# Crystals that contain vanadium compared by degree of spin polarisation near the Fermi level, density and Fermi velocity

Here we look at 7 crystals that contain vanadium. For each one, the degree of spin polarisation near the Fermi level, density and Fermi velocity were computed with PBE, using VASP, and the results are collected in the table.

```json
[
  {"crystal": "TiVSi", "structure": "half-Heusler", "degree of spin polarisation (%)": 24.8, "density (g/cm³)": 3.9, "mean Fermi velocity (×10⁵ m/s)": 3.3},
  {"crystal": "NbVN2", "structure": "P4/mmm", "degree of spin polarisation (%)": 26.9, "density (g/cm³)": 7.2, "mean Fermi velocity (×10⁵ m/s)": 4.6},
  {"crystal": "VPbSbN", "structure": "P3m1", "degree of spin polarisation (%)": 21.3, "density (g/cm³)": 7.9, "mean Fermi velocity (×10⁵ m/s)": 6.0},
  {"crystal": "VWSb2", "structure": "P-6m2", "degree of spin polarisation (%)": 7.3, "density (g/cm³)": 10.2, "mean Fermi velocity (×10⁵ m/s)": 2.7},
  {"crystal": "V2FeRu", "structure": "P4/mmm", "degree of spin polarisation (%)": 41.8, "density (g/cm³)": 8.4, "mean Fermi velocity (×10⁵ m/s)": 2.2},
  {"crystal": "VNi2Sb", "structure": "Heusler", "degree of spin polarisation (%)": 57.7, "density (g/cm³)": 8.6, "mean Fermi velocity (×10⁵ m/s)": 2.0},
  {"crystal": "TiVMnCo", "structure": "P4mm", "degree of spin polarisation (%)": 55.1, "density (g/cm³)": 7.1, "mean Fermi velocity (×10⁵ m/s)": 2.3}
]
```

The highest degree of spin polarisation near the Fermi level belongs to VNi2Sb (57.7 %), the lowest to VWSb2 (7.3 %). A crystal with a higher degree of spin polarisation near the Fermi level will, more often than not, have a lower Fermi velocity. Not every pair follows this rule. NbVN2 has a higher degree of spin polarisation near the Fermi level than VWSb2 (26.9 % against 7.3 %), yet its Fermi velocity is higher: 4.6 ×10⁵ m/s against 2.7 ×10⁵ m/s.